Calculated maximum zone-centre phonon frequency without LO shift and mean nearest-neighbour distance of crystals of space group P6_3/mmc

Using the unnamed code, the maximum zone-centre phonon frequency without LO shift and mean nearest-neighbour distance of 10 crystals of space group P6_3/mmc were calculated with PBEsol. The results are set out in the table below.

| crystal | max. phonon at Γ, no LO shift (cm⁻¹) | mean nearest-neighbour distance (Å) |
|---|---|---|
| LaAgO2 | 625 | 2.12 |
| TiMoN2 | 625 | 2.13 |
| MoN | 612 | 2.15 |
| MoC | 713 | 2.18 |
| Hf4SiC3 | 660 | 2.32 |
| Zr2MoC | 541 | 2.44 |
| BaNiS3 | 360 | 2.46 |
| BaO | 253 | 2.59 |
| Mg2PtSn | 303 | 2.70 |
| Sc2Ge | 270 | 2.80 |

- There is a tendency for maximum zone-centre phonon frequency without LO shift and mean nearest-neighbour distance to run in opposite directions: a higher maximum zone-centre phonon frequency without LO shift generally comes with a smaller mean nearest-neighbour distance.
- Not every pair fits, however. For MoC and LaAgO2 the maximum zone-centre phonon frequency without LO shift is 713 cm⁻¹ and 625 cm⁻¹, and the mean nearest-neighbour distance is 2.18 Å and 2.12 Å, so the higher maximum zone-centre phonon frequency without LO shift here goes with the larger mean nearest-neighbour distance.
- The 4 crystals that contain molybdenum have a mean maximum zone-centre phonon frequency without LO shift of 623 cm⁻¹, the others one of 412 cm⁻¹.
- The maximum zone-centre phonon frequency without LO shift ranges from 253 cm⁻¹ for BaO to 713 cm⁻¹ for MoC.